Band gaps of crystals that contain selenium

Calculated values of band gaps are given for 6 crystals that contain selenium. The calculations used PBE+D3 in PySCF. Each structure had first been relaxed with r2SCAN. The mean atomic mass is fixed by the formula and does not depend on the calculations.

| crystal | band gap (eV) | mean atomic mass (u) |
|---|---|---|
| ZnCd3Se4 (Pc) | 0.69 | 89.81 |
| ZnCd3Se4 (Pmc2_1) | 0.73 | 89.81 |
| SiGeSe2S2 (P1) | 1.86 | 53.80 |
| ZnCd3Se4 (P2_1) | 0.72 | 89.81 |
| SiGeSe2S2 (C2) | 1.77 | 53.80 |
| ZnCd3Se4 (Pm) | 0.66 | 89.81 |

Where the mean atomic mass is higher, the band gap is mostly smaller. Of all the entries, SiGeSe2S2 (P1) has the largest band gap, at 1.86 eV. The smallest band gap, 0.66 eV, is found for ZnCd3Se4 (Pm).